Here are 10 rubidium-doped crystals with their substitution energy, change in volume per atom and distance to the site's neighbours, calculated with r2SCAN using VASP 6.6.1.

```
crystal   crystal structure                      defect  substitution energy (eV)  change in volume (%)  mean distance to neighbours (Å)
BaRh2           cubic Laves  Rb-doped, cell of 24 atoms                      2.38                  0.17                            3.325
BaAgBi             P6_3/mmc  Rb-doped, cell of 24 atoms                      1.69                  0.90                            3.749
CsCd4As3             P4/mmm  Rb-doped, cell of 32 atoms                      0.20                 −0.75                            4.184
KCuH3                I4/mcm  Rb-doped, cell of 40 atoms                      0.16                  1.96                            2.895
KH                rock salt  Rb-doped, cell of 32 atoms                      0.11                  1.27                            2.907
K2ZrO3                 Pnma  Rb-doped, cell of 24 atoms                      0.10                  1.40                            2.929
CsCl              rock salt  Rb-doped, cell of 32 atoms                      0.09                 −0.99                            3.402
K4ZnAsP                 R3m  Rb-doped, cell of 28 atoms                      0.08                  0.80                            3.741
CsO2                 I4/mmm  Rb-doped, cell of 24 atoms                      0.07                 −2.01                            3.016
KBrO3                   R3m  Rb-doped, cell of 35 atoms                     −0.05                  0.88                            3.077
```

Looking at substitution energy, Rb-doped BaRh2 comes out highest at 2.38 eV and Rb-doped KBrO3 lowest at −0.05 eV. I can't see any clear relation between the change in volume per atom and the substitution energy in this table. A mean substitution energy of 0.08 eV holds for the 5 crystals that contain potassium, compared with 0.89 eV for the others.

The defect energies are for neutral defects, with atoms exchanged with the pure elements.